We calculate the density and volume per atom of 10 crystals of space group I-4m2 that contain tellurium with PET-MAD-S 1.6, using UPET 0.3.1, and collect the results below. Unlike the other columns, the mean atomic mass follows from the formula rather than from the calculations.

```json
[
  {"crystal": "Cd5TeS4", "mean atomic mass (u)": 81.79, "density (g/cm³)": 5.01, "volume per atom (Å³)": 27.11},
  {"crystal": "MgScTe2I", "mean atomic mass (u)": 90.27, "density (g/cm³)": 4.28, "volume per atom (Å³)": 35.00},
  {"crystal": "In2SnTe2S2", "mean atomic mass (u)": 95.38, "density (g/cm³)": 5.68, "volume per atom (Å³)": 27.87},
  {"crystal": "Mg2Cd3Te5", "mean atomic mass (u)": 102.38, "density (g/cm³)": 4.92, "volume per atom (Å³)": 34.56},
  {"crystal": "GaGeSbTe4", "mean atomic mass (u)": 110.64, "density (g/cm³)": 6.25, "volume per atom (Å³)": 29.37},
  {"crystal": "Mg3Hg2Te5", "mean atomic mass (u)": 111.21, "density (g/cm³)": 5.36, "volume per atom (Å³)": 34.44},
  {"crystal": "Mg2CdHg2Te5", "mean atomic mass (u)": 120.02, "density (g/cm³)": 5.74, "volume per atom (Å³)": 34.74},
  {"crystal": "MgPb4Te3Se2", "mean atomic mass (u)": 139.38, "density (g/cm³)": 5.82, "volume per atom (Å³)": 39.77},
  {"crystal": "W4BTe", "mean atomic mass (u)": 145.63, "density (g/cm³)": 14.30, "volume per atom (Å³)": 16.92},
  {"crystal": "InPbBiTe4", "mean atomic mass (u)": 148.77, "density (g/cm³)": 6.94, "volume per atom (Å³)": 35.61}
]
```

- At 14.30 g/cm³, the density of W4BTe is the highest in the set. MgScTe2I has the lowest, 4.28 g/cm³.
- In general, where the density is higher, the mean atomic mass is higher too.
- GaGeSbTe4 and Mg2CdHg2Te5 go the other way. GaGeSbTe4 has the higher density, 6.25 g/cm³ against 5.74 g/cm³, and still its mean atomic mass is lower, 110.64 u against 120.02 u.
- With a volume per atom of 34.74 Å³ against 29.37 Å³, the atoms of Mg2CdHg2Te5 take up more room than those of GaGeSbTe4. This makes Mg2CdHg2Te5 less dense despite its heavier atoms, since density is mean atomic mass over volume per atom.